The following values of maximum gap near the Fermi level and maximum atomic spin moment were calculated for 6 silicon vacancies in crystals that contain oxygen with mBJ, using VASP 6.6.1. The geometries used here had been relaxed with r2SCAN.

```
crystal    crystal structure                                      defect  max. gap near the Fermi level (eV)  max. spin moment of an atom (μB)
SiO2                  rutile                Si vacancy, cell of 23 atoms                               5.049                             0.546
Si3GeO8                 Cmmm  Si vacancy (site 2 of 2), cell of 23 atoms                               3.804                             0.635
Si2N2O                Cmc2_1                Si vacancy, cell of 29 atoms                               3.199                             0.750
Si3SnO8                 Cmmm  Si vacancy (site 2 of 2), cell of 23 atoms                               2.596                             0.740
SiGeO4                C222_1                Si vacancy, cell of 23 atoms                               1.577                             0.950
Si2GeSnO8               Cmm2  Si vacancy (site 2 of 2), cell of 23 atoms                               1.452                             0.775
```

Crystals with a larger maximum atomic spin moment tend to have a smaller maximum gap near the Fermi level. The Si vacancy in Si2N2O and the Si vacancy in Si3SnO8 run against this tendency: the Si vacancy in Si2N2O has the larger maximum atomic spin moment (0.750 μB against 0.740 μB), yet its maximum gap near the Fermi level is larger (3.199 eV against 2.596 eV). At 0.950 μB, the maximum atomic spin moment of the Si vacancy in SiGeO4 is the largest in the set. That of the Si vacancy in SiO2, 0.546 μB, is the smallest.